**Maximum zone-centre phonon frequency without LO shift and elastic constant C44 for a set of crystals of three elements**

The entries in the table are the maximum zone-centre phonon frequency without LO shift and elastic constant C44 of 8 crystals of three elements, computed with PET-OMAD-S in UPET 0.3.1. The column with the mean atomic mass is taken from the formula of each crystal rather than computed.

```
crystal      structure  max. phonon at Γ, no LO shift (cm⁻¹)  mean atomic mass (u)  C44 (GPa)
Tl2PdSi2         P-3m1                                 452.8                   114        3.9
Ca2Mg3Si          R-3m                                 324.3                    30       22.0
LuTlSe2           R-3m                                 150.0                   134       26.1
ReTeS            F-43m                                 427.5                   115       47.1
LuInPd2        Heusler                                 133.9                   126       49.0
LiGa2Pd        Heusler                                 350.8                    63       63.9
HfInAu    half-Heusler                                 163.5                   163       65.9
Ti3InN4          Pm-3m                                 643.0                    39      123.6
```

The elastic constant C44 ranges from 3.9 GPa for Tl2PdSi2 to 123.6 GPa for Ti3InN4. If the crystals are sorted by mean atomic mass, their elastic constant C44 shows no clear pattern.